The table below lists band gaps for 8 crystals that contain scandium. These are calculated values, obtained with PBE0 using VASP. For the structures themselves, a relaxation with r2SCAN+D3(BJ) was done first, and these calculations start from it. The average atomic mass is just a consequence of the composition, so it is not an output of the calculations.

| crystal | band gap (eV) | mean atomic mass (u) |
|---|---|---|
| ScB5N6 (P-62m) | 4.5 | 15 |
| ScHO2 (Pnma) | 7.3 | 19 |
| ScInTe3 (P3m1) | 1.5 | 109 |
| ScHO2 (R-3m) | 6.5 | 19 |
| ScHO2 (P2_1/m) | 6.5 | 19 |
| ScHO2 (Cmc2_1) | 7.1 | 19 |
| ScInS3 (P3m1) | 3.1 | 51 |
| ScInSe3 (P3m1) | 2.5 | 79 |

- The mean atomic mass and the band gap broadly run in opposite directions here. A higher mean atomic mass usually means a smaller band gap, though not in every case.
- ScHO2 (Pnma) goes against this. Its mean atomic mass is higher than that of ScB5N6 (19 u against 15 u), yet its band gap is larger (7.3 eV against 4.5 eV).
- The series ScInS3 3.1 eV, ScInSe3 2.5 eV, ScInTe3 1.5 eV changes one element down a group, and the band gap decreases each time.
- The largest band gap in the table belongs to ScHO2 (Pnma) (7.3 eV), and the smallest to ScInTe3 (1.5 eV).
- Among the crystals, 3 contain indium. Their average band gap is 2.4 eV, against 6.4 eV for the rest of the table.